## Crystals that contain vanadium, calculated minimum optical phonon frequency, maximum zone-centre phonon frequency without LO shift and mean nearest-neighbour distance

Table lists 10 crystals that contain vanadium with minimum optical phonon frequency, maximum zone-centre phonon frequency without LO shift and mean nearest-neighbour distance, calculated with MACE-MPA-0 in MACE.

```
crystal,min. optical phonon at Γ (cm⁻¹),"max. phonon at Γ, no LO shift (cm⁻¹)",mean nearest-neighbour distance (Å)
Hf2NbVO8 (Cmm2),69.7,746.0,2.03
VMoB4 (Pmmm),165.3,906.0,1.93
V3Pt (Pm-3n),75.8,231.1,2.47
V6FeGe (Pm-3),107.6,181.4,2.32
TiVO4 (I-4m2),26.4,463.0,1.95
ZrV2 (cubic Laves),-26.0,144.2,2.75
HfTa2V2C5 (Imm2),101.8,688.5,2.17
TaVN2 (Amm2),92.2,511.3,2.13
V2MnCoAs2 (R3m),101.3,261.4,2.37
Ti2V2SiGe (P4mm),133.7,363.4,2.56
```

Where the maximum zone-centre phonon frequency without LO shift is higher, the mean nearest-neighbour distance is mostly smaller. Ti2V2SiGe and V6FeGe go against the trend. Maximum zone-centre phonon frequency without LO shift: 363.4 cm⁻¹ and 181.4 cm⁻¹. Mean nearest-neighbour distance: 2.56 Å and 2.32 Å, so the mean nearest-neighbour distance of Ti2V2SiGe is larger. The largest mean nearest-neighbour distance belongs to ZrV2 (2.75 Å) and the smallest to VMoB4 (1.93 Å). Phonon table: frequencies listed as negative are imaginary. Any imaginary frequency means the structure is unstable in this form.